The table lists the change in volume per atom and distance to the site's neighbours of 10 mercury-doped crystals, as calculated with PBE in Quantum ESPRESSO 7.5.

| crystal | crystal structure | defect | change in volume (%) | mean distance to neighbours (Å) |
|---|---|---|---|---|
| LaIn5Ir | P4/mmm | Hg-doped, cell of 28 atoms | -0.18 | 3.34 |
| In7Au4Sn | P-43m | Hg-doped, cell of 24 atoms | 0.12 | 2.95 |
| Ti3Ir | Pm-3n | Hg-doped, cell of 32 atoms | 1.36 | 2.89 |
| ZnCdTe2 | P-4m2 | Hg-doped, cell of 32 atoms | 0.16 | 2.86 |
| Al3Ga2InSb6 | P3m1 | Hg-doped, cell of 36 atoms | 0.47 | 2.81 |
| TiGaCu6 | P4/mmm | Hg-doped, cell of 32 atoms | 1.53 | 2.70 |
| AlGaCu2Se4 | I-4 | Hg-doped, cell of 32 atoms | 3.74 | 2.70 |
| ScInO3 | R32 | Hg-doped, cell of 40 atoms | 0.98 | 2.35 |
| AlGaIn2O6 | R3 | Hg-doped, cell of 40 atoms | 3.58 | 2.29 |
| Al5Ga2InN8 | P-42m | Hg-doped, cell of 32 atoms | 3.14 | 2.22 |

The distance to the site's neighbours ranges from 2.22 Å for Hg-doped Al5Ga2InN8 to 3.34 Å for Hg-doped LaIn5Ir. The change in volume per atom is mostly smaller where the distance to the site's neighbours is larger. An exception is formed by Hg-doped Ti3Ir and Hg-doped Al3Ga2InSb6: the distance to the site's neighbours of Hg-doped Ti3Ir (2.89 Å) is larger than that of Hg-doped Al3Ga2InSb6 (2.81 Å), yet its change in volume per atom (1.36 %) is larger than that of Hg-doped Al3Ga2InSb6 (0.47 %). A further exception is given by Hg-doped AlGaCu2Se4 and Hg-doped Al5Ga2InN8. The distance to the site's neighbours of Hg-doped AlGaCu2Se4 (2.70 Å) is larger than that of Hg-doped Al5Ga2InN8 (2.22 Å), yet the change in volume per atom of Hg-doped AlGaCu2Se4 (3.74 %) is larger than that of Hg-doped Al5Ga2InN8 (3.14 %). The 4 crystals that contain aluminium have a mean distance to the site's neighbours of 2.50 Å, the others one of 2.85 Å.